The table below lists the mean nearest-neighbour distance and density of states near the Fermi level of 11 crystals that contain gold, all calculated with PBEsol in VASP 6.6.1.

| crystal | mean nearest-neighbour distance (Å) | DOS within 0.2 eV of the Fermi level (states/eV per atom) |
|---|---|---|
| Au3Se2 (P-42_1m) | 2.5805 | 0.713 |
| Mn2CoAu (P4/mmm) | 2.5502 | 0.492 |
| Au3Sn2Sb2 (Cm) | 2.8397 | 0.407 |
| InAgAuPd3 (P3m1) | 2.7333 | 0.363 |
| InAuSn2 (P-3m1) | 2.8645 | 0.357 |
| CuAuSn2 (P-6m2) | 2.6363 | 0.337 |
| AuSb2 (fluorite) | 2.9320 | 0.326 |
| Al2Cu2Au3Sn2 (P3m1) | 2.6111 | 0.318 |
| Mn3Au2PtSb3 (P3m1) | 2.6909 | 0.313 |
| Au3Sb (Pmm2) | 2.8765 | 0.304 |
| AlInAu2O4 (R-3m) | 2.0423 | 0.114 |

Looking down the density of states near the Fermi level column, the values run from 0.114 states/eV per atom for AlInAu2O4 up to 0.713 states/eV per atom for Au3Se2. Knowing the mean nearest-neighbour distance of a crystal in this table tells us little about its density of states near the Fermi level.